Crystals of space group P-43m: Young's modulus and Poisson's ratio

Listed below are 12 crystals of space group P-43m with their Young's modulus and Poisson's ratio, as computed with CHGNet 0.3.0 in the chgnet package.

| crystal | Young's modulus (GPa) | Poisson's ratio |
|---|---|---|
| Ga3InAs4 | 9 | 0.4710 |
| Ge7Sn | 12 | 0.4590 |
| ZnCd3Te4 | 9 | 0.4577 |
| ZnCd3Se4 | 15 | 0.4483 |
| SiGe3C4 | 103 | 0.4424 |
| Ga4As3P | 25 | 0.4206 |
| AlIn3P4 | 22 | 0.4145 |
| Ga4Sb3As | 19 | 0.4104 |
| Al3InP4 | 39 | 0.4052 |
| ZnCd3S4 | 31 | 0.4041 |
| Ga4As3N | 28 | 0.3869 |
| Si3GeC4 | 135 | 0.3689 |

Where the Young's modulus is higher, the Poisson's ratio is mostly lower. Although SiGe3C4 has a higher Young's modulus than Ga4Sb3As (103 GPa and 19 GPa), its Poisson's ratio of 0.4424 is higher than the 0.4104 of Ga4Sb3As.